Here we consider 11 crystals that contain arsenic and report their mean nearest-neighbour distance, density and band gap, which were calculated at the PBEsol0 level with VASP 6.6.1. The mean atomic mass listed in the table follows from the formula alone and was not computed.

| crystal | structure | mean nearest-neighbour distance (Å) | density (g/cm³) | band gap (eV) | mean atomic mass (u) |
|---|---|---|---|---|---|
| InCdAsTe | R3m | 2.6519 | 5.880 | 1.1 | 107.4 |
| Sc6AsN5 | P31m | 2.1192 | 3.708 | 3.4 | 34.6 |
| Be2SiSnAs4 | I-4 | 2.2948 | 4.831 | 1.9 | 58.1 |
| BAs | zinc blende | 2.0547 | 5.330 | 2.4 | 42.9 |
| GaInCdSiAs4 | I-4 | 2.4238 | 5.416 | 1.8 | 78.1 |
| Be2SiSnSb2As2 | P1 | 2.3479 | 5.135 | 1.3 | 69.8 |
| In2CdSiAs4 | I-42m | 2.4477 | 5.497 | 1.6 | 83.7 |
| CaSiAs2 | I-42d | 2.4750 | 3.868 | 2.1 | 54.5 |
| In6AsN5 | P31m | 2.1739 | 6.922 | 1.1 | 69.5 |
| MgSiAs2 | I-42d | 2.4049 | 3.673 | 2.3 | 50.6 |
| Ga2CdSiAs4 | I-42m | 2.3990 | 5.300 | 1.9 | 72.5 |

On the whole, the mean atomic mass is lower where the band gap is larger, although the trend is not strict. Not every pair follows this pattern. Although GaInCdSiAs4 has a larger band gap than In6AsN5, 1.8 eV versus 1.1 eV, its mean atomic mass of 78.1 u is higher than that of In6AsN5, which is 69.5 u. Averaged over the 4 crystals that contain indium, the band gap is 1.4 eV, while the remaining crystals average 2.2 eV.